Calculations with PBEsol in VASP supplied the volume per atom and density for the 12 crystals that contain carbon listed here.

| crystal | volume per atom (Å³) | density (g/cm³) |
|---|---|---|
| MgSnTeC (R3m) | 24.1 | 4.87 |
| GeSn2C (Pmm2) | 21.1 | 6.34 |
| Si4Ge2SnC (Pm) | 19.2 | 4.19 |
| Si5C (C2/m) | 16.4 | 2.57 |
| Si5Ge3SnC3 (Cm) | 15.8 | 4.50 |
| Si3GeSn2C4 (R3m) | 14.4 | 5.10 |
| Si3GeSnC3 (Pmm2) | 13.8 | 4.68 |
| Ta2NbSiC2 (P-3m1) | 12.9 | 10.90 |
| Zr2TaNbC2N2 (Pc) | 11.5 | 9.20 |
| TaNb5C3N3 (P-62m) | 10.7 | 9.36 |
| Mn4AlGaC2 (P-6m2) | 10.6 | 6.65 |
| Ta3Si3C5 (Cm) | 10.5 | 9.89 |

The spread in volume per atom is bounded by Ta3Si3C5, at 10.5 Å³, and MgSnTeC, at 24.1 Å³. Where the volume per atom is larger, the density is generally lower. One departure from the rule concerns MgSnTeC and Si5C. Although MgSnTeC has the larger volume per atom (24.1 Å³, compared with 16.4 Å³), its density of 4.87 g/cm³ is higher than the 2.57 g/cm³ of Si5C. Although MgSnTeC has the larger volume per atom, it is the denser of the two because its atoms are heavier on average, at 70.7 u against 25.4 u for Si5C. Averaged over the 6 crystals that contain tin, the volume per atom is 18.1 Å³. For the remainder, the average is 12.1 Å³.

Whether all of these crystals can be prepared is not something these calculations can settle, and several of them have so far existed only in theory.